Results for crystals of space group P-43m: minimum direct gap and lattice parameter a

Using PBE+D3 in CP2K 2026.2, we obtain the minimum direct gap and lattice parameter a of 7 crystals of space group P-43m. The table below lists the results.

```
crystal,minimum direct gap (eV),a (Å)
Al4SbAs3,0.8,5.83
GaIn3P4,0.7,5.82
Al3InP4,1.8,5.58
B4SbAs3,1.2,4.92
SiSn3C4,1.9,4.90
Si3SnC4,1.9,4.54
Si3C5,1.5,4.19
```

The table shows a general tendency for the minimum direct gap to decrease as the lattice parameter a increases, although not in every case. Compared with Si3C5, SiSn3C4 has a larger lattice parameter a, 4.90 Å against 4.19 Å, but a minimum direct gap that is larger, 1.9 eV against 1.5 eV.

A close match in lattice parameter a, 4.92 Å for B4SbAs3 and 4.90 Å for SiSn3C4, comes here with a clear gap in minimum direct gap, 1.2 eV against 1.9 eV. Averaged over the 3 crystals that contain carbon, the minimum direct gap is 1.8 eV, compared with 1.1 eV for the rest.